**Crystals of space group R3m: computed volume per atom, minimum direct gap, effective hole mass and formation energy**

For 14 crystals of space group R3m we compute the volume per atom, minimum direct gap, effective hole mass and formation energy with PBE in VASP 6.6.1. The table gives the values.

| crystal | volume per atom (Å³) | minimum direct gap (eV) | hole mass (mₑ) | formation energy (eV/atom) |
|---|---|---|---|---|
| Al6GaSb7 | 30.2 | 0.60 | 0.13 | -0.165 |
| Al2In3As2P3 | 25.3 | 0.50 | 0.15 | -0.332 |
| YSc2InN4 | 12.7 | 1.57 | 0.42 | -1.272 |
| Zn7Se5S2 | 22.6 | 1.19 | 0.29 | -0.725 |
| ZnSn3Te3Se | 39.5 | 0.66 | 0.31 | -0.235 |
| AlGa4As5 | 23.7 | 0.36 | 0.07 | -0.375 |
| Zn5Cd2SeS6 | 22.2 | 0.68 | 0.43 | -0.710 |
| Zn3Cd2Se2S3 | 23.8 | 0.68 | 0.35 | -0.672 |
| Si9Ge | 20.7 | 1.34 | 0.21 | 0.008 |
| Sc2Al2BN5 | 11.3 | 2.16 | 5.80 | -1.061 |
| Cs2SnI3Cl3 | 43.1 | 1.00 | 0.88 | -1.286 |
| Al2Ga3As3P2 | 22.5 | 0.92 | 0.16 | -0.445 |
| Zn4SnTeSe4 | 30.7 | 0.66 | 0.32 | -0.416 |
| YAlN2 | 14.4 | 2.40 | 2.43 | -1.168 |

The table shows a tendency for the volume per atom to decrease as the minimum direct gap increases. Cs2SnI3Cl3 departs from this tendency. Its minimum direct gap is larger than that of AlGa4As5 (1.00 eV against 0.36 eV), but its volume per atom is larger (43.1 Å³ against 23.7 Å³).

The 3 crystals that contain tin have a mean volume per atom of 37.8 Å³, and the others have one of 20.9 Å³. The largest value of the volume per atom belongs to Cs2SnI3Cl3 (43.1 Å³) and the smallest to Sc2Al2BN5 (11.3 Å³). The method PBE usually gives volumes slightly larger than measured, and so densities slightly too low. Calculations of this kind leave open whether each crystal can actually be made, and some of the crystals exist only on paper.